In the following table, 12 films with (010) faces that contain oxygen are compared by their ionisation energy, electron affinity and minimum direct gap. These values come from calculations with PBE0@PBE in GPAW 26.7.0. The crystal structures used here had been relaxed beforehand with a different method, PBEsol.

\begin{tabular}{lrrrrr}
\hline
crystal & crystal structure & film & ionisation energy (eV) & electron affinity (eV) & minimum direct gap (eV) \\
\hline
AlHO2(010) & Pnma & 5.7 Å & 9.0 & 2.0 & 7.0 \\
Li4TaAlO6(010) & Amm2 & 15.5 Å & 6.8 & 0.9 & 6.2 \\
YNbO4(010) & P2/c & 10.8 Å & 8.7 & 2.7 & 6.1 \\
ZrHfO4(010) & Pc & 5.0 Å & 8.8 & 2.8 & 6.1 \\
Ta2O5(010) & Pmmn & 6.5 Å & 7.2 & 2.7 & 5.5 \\
LaYO3(010) & P2\_1/m & 7.5 Å & 5.8 & 0.8 & 5.3 \\
SiGeO4(010) & Cmmm & 6.1 Å & 9.7 & 4.6 & 5.1 \\
Si2N2O(010) & Cmc2\_1 & 5.5 Å & 7.7 & 2.9 & 5.0 \\
Nb2O5(010) & Pmmn & 12.9 Å & 7.4 & 3.5 & 4.9 \\
ZrO2(010) & P2\_1/c & 10.4 Å & 5.2 & 1.0 & 4.2 \\
HfSiO4(010) & Cmmm & 13.0 Å & 8.9 & 4.8 & 4.1 \\
SnSiO4(010) & Cmmm & 12.9 Å & 9.0 & 5.0 & 4.1 \\
\hline
\end{tabular}

- Among these crystals, the ionisation energy is highest for SiGeO4(010) (9.7 eV) and lowest for ZrO2(010) (5.2 eV).
- Crystals with a larger electron affinity mostly have a higher ionisation energy as well, although this is a tendency and not a strict rule.
- An exception is Nb2O5(010): its electron affinity is larger than that of AlHO2(010) (3.5 eV against 2.0 eV), yet its ionisation energy is lower (7.4 eV against 9.0 eV).
- For the crystals that contain silicon, 4 in total, the mean ionisation energy is 8.8 eV. For the rest it is 7.4 eV.